Calculated density, minimum direct gap, lattice parameter a and formation energy for crystals of space group I4/mmm that contain selenium

This covers 6 crystals of space group I4/mmm that contain selenium. For each one the table gives density, minimum direct gap, lattice parameter a and formation energy, calculated with HSE06 in VASP 6.6.1.

| crystal | density (g/cm³) | minimum direct gap (eV) | a (Å) | formation energy (eV/atom) |
|---|---|---|---|---|
| Ba2HfSe4 | 5.9 | 1.4 | 5.149 | −1.97 |
| HfPb2Se4 | 7.5 | 0.9 | 5.119 | −0.76 |
| Sr2HfSe4 | 5.4 | 1.2 | 5.112 | −1.81 |
| Ca2HfSe4 | 4.9 | 1.0 | 5.107 | −1.63 |
| Ba2HfSe2S2 | 5.6 | 1.4 | 4.943 | −2.11 |
| MgGe2SeS2 | 4.4 | 0.9 | 3.825 | −0.55 |

Crystals with a larger lattice parameter a mostly have a higher density as well. It's a tendency, not a rule. The trend breaks for Ba2HfSe4 and HfPb2Se4. Their lattice parameters a are 5.149 Å and 5.119 Å, their densities 5.9 g/cm³ and 7.5 g/cm³. So Ba2HfSe4 has the larger lattice parameter a but a lower density.

A similar lattice parameter a doesn't mean a similar density. HfPb2Se4 has 5.119 Å and Sr2HfSe4 has 5.112 Å, yet their densities are 7.5 g/cm³ and 5.4 g/cm³. The series Ca2HfSe4 5.107 Å, Sr2HfSe4 5.112 Å, Ba2HfSe4 5.149 Å changes just one element, down a group. The lattice parameter a goes up each time. For lattice parameter a, Ba2HfSe4 is at the top with 5.149 Å. MgGe2SeS2 is at the bottom with 3.825 Å.